**Crystals that contain iridium: Fermi velocity and net spin moment per atom**

To get a feel for how such data can be read, we start from a table of 8 crystals that contain iridium. Their Fermi velocity and net spin moment per atom were calculated with r2SCAN in VASP. One column needs no calculation at all: the mean atomic mass comes straight from the formula of each crystal.

| crystal | structure | mean Fermi velocity (×10⁵ m/s) | mean atomic mass (u) | net moment per atom (μB) |
|---|---|---|---|---|
| MnIr | Cmmm | 4.59 | 123.58 | 2.098 |
| Co3Ir | Cu3Au type | 4.35 | 92.25 | 1.741 |
| IrRu | CsCl type | 5.64 | 146.64 | 1.181 |
| NbCo2Ir | Heusler | 3.13 | 100.75 | 1.092 |
| AlCoNiIr | Pmmm | 3.79 | 84.21 | 0.629 |
| AlCoCuIr | P3m1 | 3.21 | 85.42 | 0.450 |
| CrIr3 | Cu3Au type | 5.82 | 157.16 | 0.363 |
| CoIrMo2 | P3m1 | 3.99 | 110.76 | 0.338 |

Reading down the column, we find that the net spin moment per atom is largest for MnIr, at 2.098 μB, and smallest for CoIrMo2, at 0.338 μB. For these crystals, the Fermi velocity varies without any clear link to the net spin moment per atom.